**Table of volume per atom and density for crystals that contain vanadium**

Calculated volume per atom and density for 11 crystals that contain vanadium. Method: rev-vdW-DF2. Code: CP2K.

| crystal | volume per atom (Å³) | density (g/cm³) |
|---|---|---|
| ZrVW (Imma) | 17.317 | 10.420 |
| Hf2NbVSi4 (Pmmm) | 15.999 | 7.955 |
| TaVN (Cm) | 11.938 | 11.401 |
| HfNb2VC4 (R3m) | 10.984 | 8.755 |
| TaV2B6 (R-3m) | 8.306 | 7.723 |
| VWMoSi6 (Fmm2) | 13.430 | 6.859 |
| V2O5 (Pmmn) | 12.775 | 3.377 |
| HfV4Si3 (I4/mcm) | 14.044 | 6.895 |
| TaVC2 (R-3m) | 10.060 | 10.560 |
| Ti3VW2N6 (Amm2) | 9.482 | 9.431 |
| Ta3Nb2VN3 (Cm) | 12.946 | 11.709 |

Checked volume per atom against density. No clear relation in this set. Density follows from two numbers. One is the mean atomic mass in u. The other is the volume per atom in Å³. Mass over volume, times 1.6605, gives g/cm³. Close in volume per atom, not in density. V2O5: 12.775 Å³ and 3.377 g/cm³. Ta3Nb2VN3: 12.946 Å³ and 11.709 g/cm³.

Whether each of these crystals can be made is open. These calculations don't answer it, and some crystals exist only on paper.